For 13 crystals that contain germanium, the maximum zone-centre phonon frequency without LO shift and minimum optical phonon frequency were calculated with PET-OMat-S using UPET 0.3.1, and the results are collected in the table below.

| crystal | structure | max. phonon at Γ, no LO shift (cm⁻¹) | min. optical phonon at Γ (cm⁻¹) |
|---|---|---|---|
| SiGe2SnS5 | Cm | 452 | -280.42 |
| Ti2VCo2Ge | P-6m2 | 322 | -174.25 |
| CdGe4S5 | I4/mmm | 227 | -121.96 |
| Co5Pd3Si2Ge2 | Pmm2 | 434 | -93.97 |
| MgNi4Ge | P-6m2 | 375 | -83.76 |
| VGeN2F2 | Pm | 826 | -59.90 |
| BaInNi2Ge | I4mm | 247 | -42.56 |
| GePbC2 | P3m1 | 991 | -33.47 |
| TiPdGe2 | Pmn2_1 | 256 | 35.22 |
| SiGe2Sn3 | Imm2 | 353 | 55.72 |
| GdNi2Ge2 | I4/mmm | 248 | 62.80 |
| Si3Ge | P2_1/m | 491 | 72.39 |
| GdHf2Ge2 | I4/mmm | 242 | 86.82 |

No clear relationship between the maximum zone-centre phonon frequency without LO shift and the minimum optical phonon frequency emerges from this table.

By convention, imaginary phonon frequencies are reported here as negative numbers. Their presence indicates that the structure is unstable in the form considered.